# Calculated bulk modulus, shear modulus and elastic constant C13 for crystals of space group P-3m1

Table lists 19 crystals of space group P-3m1 with bulk modulus, shear modulus and elastic constant C13, calculated with PET-MAD-S 1.6 in UPET.

| crystal | bulk modulus (GPa) | shear modulus (GPa) | C13 (GPa) |
|---|---|---|---|
| Al6CuPt2 | 114 | 43.12 | 82 |
| W2MoO9 | 213 | 115.91 | 170 |
| LiAl2Cu | 37 | 30.26 | -1 |
| V2In4O7 | 42 | 12.13 | 27 |
| Cu9Au2Pt | 138 | 59.38 | 83 |
| LiSbTe2 | 30 | 17.03 | 19 |
| Al2W4CN | 226 | 107.92 | 141 |
| Ti3WN4 | 285 | 181.79 | 215 |
| Y2AlN3 | 177 | 86.64 | 90 |
| InAu3Bi4 | 63 | 15.55 | 51 |
| Si2C | 133 | 71.85 | 111 |
| CaBe2N2 | 158 | 143.47 | 72 |
| Lu2ScTl9 | 51 | 11.17 | 38 |
| BaSrMg4P4 | 52 | 42.17 | 25 |
| Si2Ge | 81 | 50.35 | 39 |
| TaMoN2 | 289 | 183.63 | 199 |
| Hf2VN3 | 248 | 141.14 | 168 |
| TaMo2 | 177 | 83.17 | 129 |
| Cs2TiWI6 | 18 | 10.84 | 13 |

Where the elastic constant C13 is higher, the bulk modulus is mostly higher too. Counterexample: elastic constant C13 of Si2C is higher than that of CaBe2N2 (111 GPa, 72 GPa), yet the bulk modulus of Si2C is lower (133 GPa, 158 GPa).

Of all entries, Ti3WN4 has the highest elastic constant C13 and LiAl2Cu the lowest (215 GPa and -1 GPa). Crystals that contain molybdenum: 3, mean elastic constant C13 166 GPa. All others: mean 73 GPa.